# A table of volume per atom and Young's modulus for crystals that contain rhodium

The table below lists the volume per atom and Young's modulus of 12 crystals that contain rhodium, calculated with PBEsol in Quantum ESPRESSO 7.5. You can get the mean atomic mass from the formula alone, without any calculation of the crystal.

| crystal | volume per atom (Å³) | mean atomic mass (u) | Young's modulus (GPa) |
|---|---|---|---|
| AlRh7 (Fm-3m) | 13.496 | 93.42 | 385.9 |
| Al4RhIr3 (Im-3m) | 13.309 | 98.44 | 297.1 |
| V3Rh (Pm-3n) | 13.123 | 63.93 | 295.7 |
| Al3NiRhRu (P4mm) | 12.713 | 57.27 | 283.4 |
| Al3CoRh2 (P-3m1) | 12.568 | 57.62 | 278.9 |
| Ta2AlRhO8 (Imm2) | 10.631 | 51.65 | 276.4 |
| AuRh3 (Cu3Au type) | 14.365 | 126.43 | 262.0 |
| AgRh3 (Cu3Au type) | 14.284 | 104.15 | 255.5 |
| AlCuRh2 (P4/mmm) | 12.811 | 74.09 | 234.7 |
| Na2LiRh3O6 (C2/m) | 10.365 | 38.14 | 166.9 |
| AlCu3Rh2O6 (C2/m) | 10.997 | 43.29 | 150.8 |
| SrRh2 (cubic Laves) | 18.471 | 97.81 | 120.2 |

Sorting by mean atomic mass does not sort the crystals by Young's modulus in any clear way, so the two seem unrelated in this table.

Not all of these crystals may be possible to make, and calculations of this kind cannot decide that. Some exist only on paper.